The table below lists the distance to the site's neighbours and change in volume per atom of 10 sulfur-doped crystals, all of which were calculated with PET-OMat-S in UPET.

```
crystal	crystal structure	defect	mean distance to neighbours (Å)	change in volume (%)
KB6	Pm-3m	S-doped, cell of 28 atoms	1.95	3.35
MgAl2O4	spinel	S-doped, cell of 56 atoms	2.28	2.23
Zn2PBr	R3m	S-doped, +1% biaxial strain in the (0001) plane, cell of 28 atoms	2.38	-2.00
Si	Cmcm	S-doped, cell of 60 atoms	2.44	-0.11
SiGe	wurtzite	S-doped, cell of 36 atoms	2.48	-0.04
CaSnO3	R-3	S-doped, cell of 40 atoms	2.53	2.76
MgSc2Se4	I4_1/amd	S-doped, cell of 28 atoms	2.59	-0.94
SrF2	Pnma	S-doped, cell of 24 atoms	2.89	5.13
CaHCl	P6_3/mmc	S-doped, cell of 24 atoms	2.97	-0.55
KCl	Immm	S-doped, −1% biaxial strain in the (110) plane, cell of 32 atoms	3.11	0.36
```

At 5.13 %, the change in volume per atom of S-doped SrF2 is the largest in the table, whereas S-doped Zn2PBr has the smallest change in volume per atom, with −2.00 %. There is no clear link between the change in volume per atom and the distance to the site's neighbours in the data collected here.